The table lists the mean nearest-neighbour distance and density of 16 crystals that contain hafnium, calculated with PET-OMAD-S in UPET 0.3.1. The mean atomic mass requires no calculation beyond the formula.

\begin{tabular}{lrrr}
\hline
crystal & mean nearest-neighbour distance (Å) & density (g/cm³) & mean atomic mass (u) \\
\hline
HfGe2 (Cmcm) & 2.6676 & 10.280 & 107.92 \\
HfSi (rock salt) & 2.6467 & 9.251 & 103.29 \\
Hf2SiGeS2 (P-4m2) & 2.5994 & 8.726 & 86.97 \\
HfTi3Se8 (P-43m) & 2.5782 & 6.243 & 79.49 \\
HfSn3S8 (R-3m) & 2.5571 & 4.792 & 65.92 \\
Hf2Ni2GeSn (P-4m2) & 2.5546 & 10.643 & 110.95 \\
Hf3BC2 (I4/mmm) & 2.2919 & 12.401 & 95.05 \\
Sr2HfSnO6 (P4/mmm) & 2.2000 & 6.960 & 56.84 \\
HfNb2VN4 (P2/m) & 2.1493 & 9.525 & 58.91 \\
HfTi2TaNb2N6 (Pmm2) & 2.1471 & 9.732 & 60.42 \\
Sr2HfTiO6 (P4/mmm) & 2.1349 & 6.478 & 49.76 \\
Hf3SnO8 (Immm) & 2.0721 & 8.768 & 65.18 \\
ZrHf3O8 (Pmm2) & 2.0544 & 9.561 & 62.89 \\
HfSnO4 (I4\_1/a) & 2.0093 & 8.912 & 60.20 \\
HfNbSi2O8 (P2) & 1.8213 & 5.881 & 37.96 \\
HfSi5N8 (Pm) & 1.7516 & 4.468 & 30.78 \\
\hline
\end{tabular}

In most cases, the mean nearest-neighbour distance is larger where the mean atomic mass is higher. Compare Hf3SnO8 and Sr2HfSnO6: mean atomic mass 65.18 u against 56.84 u, mean nearest-neighbour distance 2.0721 Å against 2.2000 Å. Despite the higher mean atomic mass, Hf3SnO8 has the smaller mean nearest-neighbour distance. Hf2Ni2GeSn compared with Hf2SiGeS2 is an exception too. Although the mean atomic mass of Hf2Ni2GeSn is higher (110.95 u against 86.97 u), its mean nearest-neighbour distance is smaller: 2.5546 Å against 2.5994 Å. Range of the mean nearest-neighbour distance: from 1.7516 Å for HfSi5N8 to 2.6676 Å for HfGe2.